**Computed work function and density of states near the Fermi level in films that contain aluminium**

The table lists the work function and density of states near the Fermi level of 20 films that contain aluminium, calculated with PBE in CP2K. Structural relaxation was done beforehand with PBEsol, a different method from that of the calculations themselves.

\begin{tabular}{lrrrr}
\hline
crystal & crystal structure & film & work function (eV) & DOS within 0.2 eV of the Fermi level (states/eV per atom) \\
\hline
Al2Cu(10-10) & CdI2 type & 12.3 Å & 4.2 & 0.34 \\
TaMn2Al(110) & Heusler & 8.4 Å & 4.7 & 0.84 \\
AlGa5Pt6(110) & – & 10 Å, Al at the surface & 4.6 & 0.38 \\
Sc2Al(10-10) & – & 13 Å, Sc at the surface & 3.8 & 1.00 \\
AlGaIrRu(110) & P4mm & 6.3 Å & 4.9 & 0.90 \\
Al2NiAgRu(110) & I4mm & 6.3 Å & 4.7 & 0.53 \\
Al4Ni3(110) & C2/m & 10.8 Å & 4.4 & 0.54 \\
Al12W(001) & Im-3 & 3.8 Å & 4.2 & 0.56 \\
Al3NiCu(11-20) & P3m1 & 8.1 Å & 4.6 & 0.32 \\
AlNi(110) & CsCl type & 6.1 Å & 4.6 & 0.50 \\
AlRu(110) & CsCl type & 12.6 Å & 4.9 & 0.92 \\
AlIr(110) & CsCl type & 6.3 Å & 5.2 & 0.50 \\
TiAl2(001) & I4\_1/amd & 6.0 Å & 4.4 & 0.42 \\
Al2Pt(311) & antifluorite & 10.7 Å & 4.4 & 0.47 \\
Al3Cu2Ir(100) & Cmmm & 4.2 Å & 4.8 & 0.37 \\
Al3NiCu2(10-10) & P-3m1 & 14.3 Å & 4.5 & 0.26 \\
AlCo2Ni(100) & I4/mmm & 3.5 Å & 4.5 & 0.85 \\
Al2CoAg(110) & – & 8 Å, Al at the surface & 4.7 & 0.49 \\
Al4CuRu(11-20) & R-3m & 6.1 Å & 4.5 & 0.63 \\
LuYMgAl(110) & F-43m & 5.1 Å & 3.7 & 1.41 \\
\hline
\end{tabular}

No consistent pattern links the work function to the density of states near the Fermi level in these data. The highest density of states near the Fermi level in the table belongs to LuYMgAl(110) (1.41 states/eV per atom), the lowest to Al3NiCu2(10-10) (0.26 states/eV per atom). Taking the 5 crystals that contain copper as a group, their mean density of states near the Fermi level is 0.38 states/eV per atom. The remaining crystals average 0.69 states/eV per atom.